Poisson's ratio, volume per atom, Young's modulus and elastic constant C12 for a set of crystals of space group Pm-3m that contain sulfur

For 11 crystals of space group Pm-3m that contain sulfur, we calculated the Poisson's ratio, volume per atom, Young's modulus and elastic constant C12 with PET-OMat-S, using UPET. The results are collected in the table below.

```
crystal    Poisson's ratio  volume per atom (Å³)  Young's modulus (GPa)  C12 (GPa)
S                   0.3797                17.231                     65       67.2
Ge4SeS3             0.2524                20.861                     83       10.3
ZnSn3S4             0.2994                23.156                     67       22.6
MgSn3S4             0.2944                23.571                     74       22.3
ZnIn3Se3S           0.3103                23.612                     57       35.5
CdSn3S4             0.2977                24.025                     70       22.9
Na8SeS3             0.2389                24.391                     35       12.6
Sn3PbS4             0.2979                25.549                     66       17.3
K3SF                0.2406                26.456                     36        7.3
La4Se3S             0.3317                27.706                     68       19.0
K8SeS3              0.2807                35.726                     22        9.5
```

As a rule, the elastic constant C12 tends to be higher where the Poisson's ratio is higher. An example that does not fit is La4Se3S, whose Poisson's ratio (0.3317) is higher than that of CdSn3S4 (0.2977), although its elastic constant C12 (19.0 GPa) is lower than that of CdSn3S4 (22.9 GPa). S has the highest Poisson's ratio in the table, 0.3797, and Na8SeS3 the lowest, 0.2389.